This table holds calculated distance to the site's neighbours and substitution energy for 15 point defects in crystals that contain phosphorus. The method was SevenNet-l3i5, and the program was SevenNet 0.13.0.

```
crystal      crystal structure                      defect  mean distance to neighbours (Å)  substitution energy (eV)
AlGaAsP                   Pmm2  Zn-doped, cell of 32 atoms                            2.427                      0.70
GaP                zinc blende   B-doped, cell of 54 atoms                            2.031                      1.20
CuPN2                    I-42d  Fe-doped, cell of 32 atoms                            2.139                      0.57
Al2In5AsP6                Imm2  Zn-doped, cell of 28 atoms                            2.449                      0.84
TaWMoP3                   P3m1   S-doped, cell of 24 atoms                            2.484                      0.57
In2PO5                     P-1   F-doped, cell of 32 atoms                            1.651                      0.01
Nb2PC                 P6_3/mmc   B-doped, cell of 32 atoms                            2.304                     -0.10
SiP2                      Pa-3  Sb-doped, cell of 24 atoms                            2.651                      1.21
MgGeP2                   I-42d  Cu-doped, cell of 40 atoms                            2.328                      1.14
Cu3PSe4                 Pmn2_1  Co-doped, cell of 32 atoms                            2.315                      0.39
Ga3In3As2P4               P3m1   S-doped, cell of 36 atoms                            2.633                     -0.71
LaP3O9                  C222_1   N-doped, cell of 26 atoms                            1.599                      5.28
BaCu2AsP                  I4mm  Sb-doped, cell of 25 atoms                            2.765                      0.25
SrZrPI                     R3m  Na-doped, cell of 28 atoms                            2.895                      0.71
BPO4                       I-4  Sn-doped, cell of 30 atoms                            1.955                      5.46
```

Knowing the distance to the site's neighbours of a crystal here says little about its substitution energy. The highest substitution energy is that of Sn-doped BPO4, at 5.46 eV, and the lowest is that of S-doped Ga3In3As2P4, at -0.71 eV.